**Single layers: mean nearest-neighbour distance, ionisation energy and electron affinity**

The table lists mean nearest-neighbour distance, ionisation energy and electron affinity for 19 single layers. All values are calculated with WC in GPAW 26.7.0.

| crystal | mean nearest-neighbour distance (Å) | ionisation energy (eV) | electron affinity (eV) |
|---|---|---|---|
| Bi2S3 | 2.7677 | 6.4 | 5.4 |
| ZrSe3 | 2.5549 | 5.2 | 5.0 |
| ZrSnS4 | 2.5474 | 6.5 | 6.3 |
| PtSnS4 | 2.4168 | 6.1 | 4.9 |
| ZrS2 | 2.5488 | 6.4 | 5.3 |
| KF | 2.5908 | 6.0 | 0.7 |
| ZrHfSnSe6 | 2.6755 | 5.7 | 5.7 |
| Tl2O | 2.5130 | 4.9 | 4.2 |
| HfSnS4 | 2.5423 | 6.5 | 6.3 |
| GeO | 2.0711 | 5.6 | 3.5 |
| K2O | 2.6053 | 1.7 | 1.0 |
| PdS2 | 2.1730 | 5.6 | 4.3 |
| MnBi2Te2Se2 | 2.8436 | 5.0 | 4.6 |
| HfPtS4 | 2.4338 | 6.0 | 5.2 |
| Sb2S3 | 2.6955 | 5.8 | 5.2 |
| BN | 1.4448 | 5.9 | 1.2 |
| MnSb2Te2Se2 | 2.7981 | 4.8 | 4.6 |
| Tl2Se | 2.9836 | 4.3 | 3.3 |
| Cs2O | 2.8241 | 1.9 | 1.0 |

The ionisation energy of PtSnS4 (6.1 eV) is close to that of KF (6.0 eV), while their electron affinity differs clearly, 4.9 eV against 0.7 eV. Ionisation energy and electron affinity tend to rise together in this table.

For KF the ionisation energy is higher than for MnSb2Te2Se2 (6.0 eV, 4.8 eV), but the electron affinity is smaller (0.7 eV, 4.6 eV). Mean electron affinity: 5.4 eV for the 8 crystals that contain sulfur, 3.2 eV for the rest.